**Young's modulus and longitudinal speed of sound, calculated for crystals of three elements**

This brief covers 12 crystals of three elements. Their Young's modulus and longitudinal speed of sound were calculated with PBEsol, run in SIESTA.

| crystal | Young's modulus (GPa) | longitudinal speed of sound (km/s) |
|---|---|---|
| K3AgBr4 (Pm-3m) | 23.5 | 3.1 |
| MgHgSe2 (P6_3mc) | 35.1 | 3.4 |
| CdSnAs2 (P-4m2) | 53.3 | 3.8 |
| CdSnAs2 (R-3m) | 77.8 | 4.0 |
| Li2AgCl3 (Immm) | 44.5 | 4.2 |
| LiCuPt (Imma) | 151.5 | 4.5 |
| CuAg2Rh (Cmmm) | 151.8 | 4.7 |
| PbSb2O6 (P-31m) | 115.1 | 4.9 |
| AlCuAg (Imm2) | 111.9 | 4.9 |
| Mg3ZnSe4 (C2/m) | 108.0 | 5.2 |
| Ca3GeO (Pm-3m) | 123.3 | 6.2 |
| TaNbP2 (Imm2) | 301.7 | 6.4 |

Values of Young's modulus range from 23.5 GPa for K3AgBr4 to 301.7 GPa for TaNbP2. The longitudinal speed of sound and the Young's modulus broadly move together: crystals with a higher longitudinal speed of sound generally have a higher Young's modulus. Mg3ZnSe4 and LiCuPt run against this: Mg3ZnSe4 has the higher longitudinal speed of sound (5.2 km/s against 4.5 km/s), yet its Young's modulus is lower, 108.0 GPa against 151.5 GPa. Ca3GeO relative to CuAg2Rh is a further case. Its longitudinal speed of sound is higher (6.2 km/s and 4.7 km/s respectively), whereas its Young's modulus is lower (123.3 GPa and 151.8 GPa respectively).